Maximum shift of a host atom, defect formation energy and density of states near the Fermi level for a set of point defects in crystals that contain tantalum

The table lists the maximum shift of a host atom, defect formation energy and density of states near the Fermi level of 19 point defects in crystals that contain tantalum. All values were calculated with PBEsol in VASP.

| crystal | crystal structure | defect | max. shift of a host atom (Å) | defect formation energy (eV) | DOS within 0.4 eV of the Fermi level (states/eV per atom) |
|---|---|---|---|---|---|
| TiTaB4 | P6/mmm | Ta vacancy, cell of 23 atoms | 0.04 | 2.9 | 0.162 |
| TaBiSN2 | P-6m2 | S vacancy (6-fold site), cell of 29 atoms | 0.11 | 1.3 | 0.201 |
| TaNb3O8 | Cmmm | Nb vacancy (site 1 of 2), cell of 23 atoms | 0.34 | 1.6 | 0.210 |
| TiTa3C4 | P4/mmm | Ti vacancy, cell of 31 atoms | 0.07 | 6.0 | 0.254 |
| ZrTa2C3 | Immm | Zr vacancy, cell of 29 atoms | 0.11 | 5.9 | 0.255 |
| HfTa2Si6 | C222 | Ta-on-Hf antisite, cell of 36 atoms | 0.02 | 0.2 | 0.265 |
| TiTa2NbC4 | R3m | Ta vacancy (site 2 of 2), cell of 31 atoms | 0.08 | 4.8 | 0.270 |
| TaWO4 | Cmmm | W vacancy, cell of 23 atoms | 0.24 | 0.7 | 0.271 |
| TaNbVN3 | P3m1 | N vacancy (next to 3 Nb and 3 Ta), cell of 23 atoms | 0.02 | 4.8 | 0.279 |
| HfTaNbN3 | P2_1/m | Nb vacancy, cell of 23 atoms | 0.21 | 1.0 | 0.280 |
| TaNbIn2N4 | P-6m2 | In vacancy, cell of 31 atoms | 0.12 | -1.1 | 0.303 |
| TiTaAl12Mo2 | I4/mmm | Ta-on-Mo antisite, cell of 32 atoms | 0.02 | -0.2 | 0.311 |
| Ta3CN2 | Pmm2 | Ta vacancy (site 3 of 4), cell of 23 atoms | 0.20 | 6.6 | 0.338 |
| Ti3TaSi8 | Cm | C interstitial, cell of 25 atoms | 0.26 | 2.5 | 0.368 |
| HfTaSi | Pnma | Ta-on-Hf antisite, cell of 24 atoms | 0.03 | 0.4 | 0.453 |
| HfTaSi2 | R-3m | Ta-on-Hf antisite, cell of 28 atoms | 0.07 | 1.2 | 0.505 |
| ScTaInC | P-6m2 | Ta vacancy, cell of 31 atoms | 0.10 | 5.0 | 0.507 |
| ScTaZnRe | F-43m | Zn-on-Sc antisite, cell of 32 atoms | 0.11 | 1.2 | 0.589 |
| TaNbCo4 | F-43m | Co-on-Ta antisite, cell of 24 atoms | 0.20 | 0.7 | 1.438 |

With 0.270 states/eV per atom and 0.271 states/eV per atom, the Ta vacancy in TiTa2NbC4 and the W vacancy in TaWO4 have almost equal densities of states near the Fermi level. Their maximum shifts of a host atom, 0.08 Å and 0.24 Å, are clearly apart. Knowing the density of states near the Fermi level of a crystal here says little about its maximum shift of a host atom.